**Computed ionisation energy and minimum direct gap for a set of films with (001) faces**

Listed in this table are 12 films with (001) faces, together with their ionisation energy and minimum direct gap. All values were calculated with PBEsol using GPAW.

| crystal | crystal structure | film | ionisation energy (eV) | minimum direct gap (eV) |
|---|---|---|---|---|
| CsCNO(001) | Pnma | 11.2 Å | 5.7 | 4.5 |
| LuVO4(001) | I4_1/a | 5.5 Å | 7.4 | 2.9 |
| Si5Se2O8(001) | – | 9 Å, Se at the surface | 6.2 | 2.6 |
| SrZrO3(001) | Pnma | 11.5 Å | 5.8 | 3.8 |
| Si(001) | C2/m | 11.0 Å, H-capped | 4.9 | 1.2 |
| Mg6SiGe2(001) | Immm | 20.2 Å | 3.9 | 0.3 |
| LaNbO4(001) | I4_1/a | 5.8 Å | 6.8 | 4.2 |
| NaBr(001) | rock salt | 5.9 Å | 6.5 | 4.4 |
| ZrTiO4(001) | I4_1/a | 7.8 Å | 7.4 | 3.2 |
| CdSnO3(001) | C2/m | 21.1 Å | 7.0 | 0.9 |
| Sr4H7Br(001) | – | 14 Å, Br at the surface | 5.9 | 3.4 |
| CaSe(001) | rock salt | 11.8 Å | 4.8 | 2.1 |

The minimum direct gap and the ionisation energy do not appear to be related in any systematic way here. The mean minimum direct gap is 1.4 eV for the 3 crystals that contain silicon, as against 3.3 eV for the rest of the table. At the upper end of the range in minimum direct gap stands CsCNO(001), with 4.5 eV. At the lower end stands Mg6SiGe2(001), with 0.3 eV.